The ionisation energy, minimum direct gap and electron affinity below were calculated for 8 films that contain oxygen with WC, using GPAW 26.7.0. Before these calculations, each structure was relaxed with PBE.

\begin{tabular}{lrrrrr}
\hline
crystal & crystal structure & film & ionisation energy (eV) & minimum direct gap (eV) & electron affinity (eV) \\
\hline
TaNO(010) & P2\_1/c & 10.1 Å & 3.3 & 0.7 & 2.5 \\
Ta2O5(010) & Cmmm & 13.1 Å & 5.7 & 1.9 & 4.8 \\
MgTi2O5(001) & Cmcm & 10.1 Å & 6.2 & 2.4 & 4.2 \\
PbSb2O6(11-20) & P-31m & 5.4 Å & 6.7 & 2.5 & 4.3 \\
LiNbO3(11-20) & R3c & 10.4 Å & 6.7 & 3.1 & 3.6 \\
SnSiO4(100) & – & 9 Å, O at the surface & 7.2 & 1.7 & 5.6 \\
GeO2(10-11) & P3\_221 & 10.5 Å & 7.4 & 0.9 & 6.5 \\
TiO2(100) & rutile & 7.0 Å & 7.8 & 1.9 & 5.9 \\
\hline
\end{tabular}

Crystals with a higher ionisation energy mostly have a larger electron affinity as well. Compare LiNbO3(11-20) with Ta2O5(010). With 6.7 eV, LiNbO3(11-20) has the higher ionisation energy (against 5.7 eV), yet its electron affinity of 3.6 eV is smaller than the 4.8 eV of Ta2O5(010). The ionisation energy is highest for TiO2(100), at 7.8 eV, and lowest for TaNO(010), at 3.3 eV.